## Calculated minimum direct gap, electron affinity and ionisation energy for films with (11-20) faces

For 13 films with (11-20) faces I computed the minimum direct gap, electron affinity and ionisation energy with LDA in GPAW 26.7.0, and the results are collected in the table below. Before these calculations, all structures had been relaxed with PBE.

```
crystal            crystal structure   film  minimum direct gap (eV)  electron affinity (eV)  ionisation energy (eV)
CdHg2S3(11-20)                  P3m1  8.5 Å                    0.904                    5.08                   5.986
GaInP2(11-20)                    R3m  6.1 Å                    0.720                    4.98                   5.535
GaInAsN(11-20)                  P3m1  5.6 Å                    0.632                    4.77                   4.995
AgInTe2(11-20)                   R3m  9.3 Å                    0.441                    4.70                   5.143
CuAgBr2(11-20)                  P3m1  6.3 Å                    1.467                    4.18                   5.650
MgCd2Te2Se(11-20)               P3m1  6.8 Å                    1.624                    4.10                   5.720
MgZnO2(11-20)                    R3m  6.5 Å                    2.073                    4.07                   6.022
ZnBeO2(11-20)                   P3m1  5.9 Å                    2.497                    4.02                   6.515
MgZnSeS(11-20)                  P3m1  8.1 Å                    2.400                    3.97                   6.368
ZnS(11-20)                  wurtzite  5.8 Å                    2.545                    3.93                   6.476
GaInSb2(11-20)                   R3m  4.5 Å                    1.324                    3.89                   4.897
CaGa2Sb2(11-20)                 R-3m  4.4 Å                    0.893                    3.64                   4.441
BN(11-20)                   wurtzite  6.4 Å                    3.897                    3.30                   6.784
```

There is a general tendency for the minimum direct gap to be larger where the ionisation energy is higher, with some exceptions. One pair that goes against the trend is GaInP2(11-20) and GaInSb2(11-20). The ionisation energy is 5.535 eV for GaInP2(11-20) and 4.897 eV for GaInSb2(11-20), while the minimum direct gap is 0.720 eV and 1.324 eV, so the minimum direct gap of GaInP2(11-20) is smaller despite its higher ionisation energy. Likewise, the ionisation energy of AgInTe2(11-20) is higher than that of CaGa2Sb2(11-20) (5.143 eV compared with 4.441 eV), although its minimum direct gap (0.441 eV) is smaller than the 0.893 eV found for CaGa2Sb2(11-20). Averaged over the 4 entries that contain indium, the minimum direct gap is 0.779 eV, while the remaining crystals average 2.033 eV.